Formation energy, net spin moment per atom outside the frozen 4f shells and volume per atom in crystals of three elements, computed values

Using VASP with PBE+U, formation energy, net spin moment per atom outside the frozen 4f shells and volume per atom were calculated for 10 crystals of three elements. The table gives the results. No calculation lies behind the mean atomic mass. It is fixed by the composition in the formula.

```json
[
  {"crystal": "SmEuB12 (Fm-3m)", "mean atomic mass (u)": 31, "formation energy (eV/atom)": -0.47, "net moment per atom, without frozen 4f (μB)": 0.000, "volume per atom (Å³)": 10.2},
  {"crystal": "DyCo3O6 (Cmmm)", "mean atomic mass (u)": 44, "formation energy (eV/atom)": -1.89, "net moment per atom, without frozen 4f (μB)": 0.000, "volume per atom (Å³)": 11.2},
  {"crystal": "Ho2Cr2O7 (I4_1/a)", "mean atomic mass (u)": 50, "formation energy (eV/atom)": -2.98, "net moment per atom, without frozen 4f (μB)": 0.364, "volume per atom (Å³)": 11.4},
  {"crystal": "Dy2V2O7 (Fd-3m)", "mean atomic mass (u)": 49, "formation energy (eV/atom)": -3.25, "net moment per atom, without frozen 4f (μB)": 0.182, "volume per atom (Å³)": 11.8},
  {"crystal": "Pr2Ni2O5 (Pbam)", "mean atomic mass (u)": 53, "formation energy (eV/atom)": -2.52, "net moment per atom, without frozen 4f (μB)": 0.000, "volume per atom (Å³)": 12.7},
  {"crystal": "TmV2F11 (I4/mcm)", "mean atomic mass (u)": 34, "formation energy (eV/atom)": -3.39, "net moment per atom, without frozen 4f (μB)": 0.143, "volume per atom (Å³)": 13.4},
  {"crystal": "EuHo2S4 (Pnma)", "mean atomic mass (u)": 87, "formation energy (eV/atom)": -2.41, "net moment per atom, without frozen 4f (μB)": 1.000, "volume per atom (Å³)": 24.3},
  {"crystal": "Nd2EuSe4 (I-42d)", "mean atomic mass (u)": 108, "formation energy (eV/atom)": -2.21, "net moment per atom, without frozen 4f (μB)": 1.000, "volume per atom (Å³)": 26.3},
  {"crystal": "Eu2ErRh (Pnma)", "mean atomic mass (u)": 144, "formation energy (eV/atom)": -0.33, "net moment per atom, without frozen 4f (μB)": 3.657, "volume per atom (Å³)": 31.4},
  {"crystal": "Nd2Eu3Sb3 (P6_3/mcm)", "mean atomic mass (u)": 139, "formation energy (eV/atom)": -0.96, "net moment per atom, without frozen 4f (μB)": 2.927, "volume per atom (Å³)": 33.2}
]
```

Mean net spin moment per atom outside the frozen 4f shells: 1.717 μB for the 5 crystals that contain europium, 0.138 μB for all others. Broadly, where the net spin moment per atom outside the frozen 4f shells is larger, the mean atomic mass is higher too. Not every pair fits. Dy2V2O7 has 0.182 μB for the net spin moment per atom outside the frozen 4f shells and Pr2Ni2O5 has 0.000 μB, but the mean atomic mass of Dy2V2O7 (49 u) is lower than that of Pr2Ni2O5 (53 u).